A look at volume per atom, formation energy and density across crystals that contain niobium

We calculated volume per atom, formation energy and density for 9 crystals that contain niobium with PBEsol, using Quantum ESPRESSO, and put the results in the table below. Just to be clear, the mean atomic mass comes from the formula, not from the calculations.

```
crystal              volume per atom (Å³)  mean atomic mass (u)  formation energy (eV/atom)  density (g/cm³)
ZrTa3Nb2Sn2 (Pmm2)                  18.66                   132                      -0.144             11.8
NbWC2 (P4/mmm)                      10.58                    75                      -0.231             11.8
NbV5Pt2 (P-4m2)                     14.03                    92                      -0.417             10.9
TiTa4NbC6 (P3m1)                    10.79                    78                      -0.730             12.0
Nb4C3N (Pm-3m)                      10.86                    53                      -0.791              8.1
HfNbCN (P4/mmm)                     11.22                    74                      -1.267             11.0
Ta2NbVN4 (Pmm2)                     10.12                    70                      -1.337             11.5
K3LiNb4O12 (R3m)                    12.71                    34                      -2.601              4.5
BaZrNbPbO6 (P4/nmm)                 13.89                    62                      -2.720              7.5
```

There's a general trend here: the higher the mean atomic mass, the higher the formation energy, more or less. It doesn't hold for Ta2NbVN4 compared with Nb4C3N. Its mean atomic mass is higher (70 u against 53 u), yet its formation energy, at -1.337 eV/atom, is lower than that of Nb4C3N, at -0.791 eV/atom. The mean atomic mass of NbWC2 is 75 u, that of HfNbCN is 74 u, so hardly any difference. Their formation energy, though, is -0.231 eV/atom versus -1.267 eV/atom. The range of formation energy runs from -2.720 eV/atom for BaZrNbPbO6 up to -0.144 eV/atom for ZrTa3Nb2Sn2.